Calculated ionisation energy and minimum direct gap for 10 films with (010) faces. Method revPBE+D3(BJ), program CP2K. Relaxation was done separately, with PBEsol.

| crystal | crystal structure | film | ionisation energy (eV) | minimum direct gap (eV) |
|---|---|---|---|---|
| CaMgSi(010) | Pnma | 8.8 Å | 3.425 | 0.433 |
| Ga3InAs2P2(010) | Cm | 6.0 Å | 4.996 | 0.715 |
| AlIn4Sb2P3(010) | Cm | 6.4 Å | 4.975 | 0.737 |
| SiGeSn(010) | Cm | 8.3 Å, H-capped | 4.645 | 1.365 |
| Ga2Se3(010) | – | 12 Å, Se at the surface | 5.267 | 1.447 |
| AlGaBP3(010) | Imm2 | 3.6 Å | 5.186 | 1.545 |
| GaAlP2(010) | Pmc2_1 | 20.0 Å | 5.387 | 1.721 |
| RbBSe3(010) | P2_1/c | 12.3 Å | 3.647 | 1.845 |
| MgZnO2(010) | Pmc2_1 | 5.6 Å | 5.300 | 2.147 |
| GeTe2O6(010) | P2_1/c | 13.8 Å | 6.594 | 2.529 |

- GeTe2O6(010) has the highest ionisation energy in the table, 6.594 eV. CaMgSi(010) has the lowest, 3.425 eV.
- Crystals with a larger minimum direct gap mostly have a higher ionisation energy as well.
- Exception: RbBSe3(010) has the larger minimum direct gap (1.845 eV vs 0.715 eV for Ga3InAs2P2(010)), but its ionisation energy is lower (3.647 eV vs 4.996 eV).